Outward shift of the neighbours and maximum shift of a host atom for a set of point defects in crystals that contain gallium

All values in the table are calculated. They cover the outward shift of the neighbours and maximum shift of a host atom of 10 point defects in crystals that contain gallium and come from SevenNet-0 runs in SevenNet.

```json
[
  {"crystal": "GaSe", "crystal structure": "–", "defect": "Ga vacancy, sheet, cell of 35 atoms", "mean outward shift of neighbours (Å)": -0.61, "max. shift of a host atom (Å)": 1.198},
  {"crystal": "SrGa2", "crystal structure": "P6/mmm", "defect": "Ga vacancy, cell of 23 atoms", "mean outward shift of neighbours (Å)": -0.13, "max. shift of a host atom (Å)": 0.126},
  {"crystal": "AlGaInSb3", "crystal structure": "Cm", "defect": "Ga-on-In antisite (site 2 of 2), cell of 24 atoms", "mean outward shift of neighbours (Å)": -0.12, "max. shift of a host atom (Å)": 0.137},
  {"crystal": "GaInO3", "crystal structure": "R32", "defect": "Ga-on-In antisite, cell of 40 atoms", "mean outward shift of neighbours (Å)": -0.12, "max. shift of a host atom (Å)": 0.190},
  {"crystal": "GaInAs2", "crystal structure": "R3m", "defect": "As-on-In antisite, cell of 28 atoms", "mean outward shift of neighbours (Å)": -0.09, "max. shift of a host atom (Å)": 0.110},
  {"crystal": "AlGaCu2O4", "crystal structure": "P-3m1", "defect": "Al-on-Cu antisite, −1.2% biaxial strain in the (0001) plane, cell of 32 atoms", "mean outward shift of neighbours (Å)": -0.06, "max. shift of a host atom (Å)": 0.075},
  {"crystal": "AlGaIn2O6", "crystal structure": "P-6m2", "defect": "Al-on-Ga antisite, cell of 40 atoms", "mean outward shift of neighbours (Å)": -0.06, "max. shift of a host atom (Å)": 0.061},
  {"crystal": "GaIn2Sb3", "crystal structure": "P3m1", "defect": "Sb-on-In antisite (site 1 of 2), cell of 24 atoms", "mean outward shift of neighbours (Å)": 0.06, "max. shift of a host atom (Å)": 0.075},
  {"crystal": "AlGa2InO6", "crystal structure": "Cm", "defect": "Ga vacancy (4-fold site), cell of 29 atoms", "mean outward shift of neighbours (Å)": 0.07, "max. shift of a host atom (Å)": 0.390},
  {"crystal": "Al3GaO6", "crystal structure": "Cm", "defect": "Al vacancy (site 2 of 3), cell of 29 atoms", "mean outward shift of neighbours (Å)": 0.18, "max. shift of a host atom (Å)": 0.213}
]
```

We see no obvious link between outward shift of the neighbours and maximum shift of a host atom in this set. Averaged over the 5 crystals that contain oxygen, the outward shift of the neighbours is 0.00 Å. For the others it is -0.18 Å. At the top end, the Al vacancy in Al3GaO6 reaches an outward shift of the neighbours of 0.18 Å, and at the bottom end the Ga vacancy in GaSe has -0.61 Å.